Calculated work function and density of states near the Fermi level for films that contain scandium

For 6 films that contain scandium the work function and density of states near the Fermi level were computed with PBE, using GPAW 26.7.0 with local orbitals, and the results are listed below. The atomic positions and cell shapes were taken from a prior PBEsol relaxation.

```
crystal         crystal structure                     film  work function (eV)  DOS within 0.2 eV of the Fermi level (states/eV per atom)
Mg6Sc5In9(111)                  –  13 Å, Mg at the surface                3.78                                                       0.80
ScInCu2(110)              Heusler                    4.5 Å                3.93                                                       0.70
ScIn3(111)                      –  13 Å, In at the surface                4.02                                                       0.55
Sc5Ga6In9(111)                  –  13 Å, Ga at the surface                4.02                                                       0.48
ScBi(001)               rock salt                   18.0 Å                4.13                                                       0.19
Sc5Al6In9(111)                  –  13 Å, Al at the surface                4.14                                                       0.51
```

- On the whole, the density of states near the Fermi level goes down as the work function goes up: where the work function is larger, the density of states near the Fermi level is usually lower.
- Sc5Al6In9(111) goes against this. Its work function is larger than that of Sc5Ga6In9(111) (4.14 eV against 4.02 eV), yet its density of states near the Fermi level is higher (0.51 states/eV per atom against 0.48 states/eV per atom).
- Of all the entries, Sc5Al6In9(111) comes out with the largest work function (4.14 eV) and Mg6Sc5In9(111) with the smallest (3.78 eV).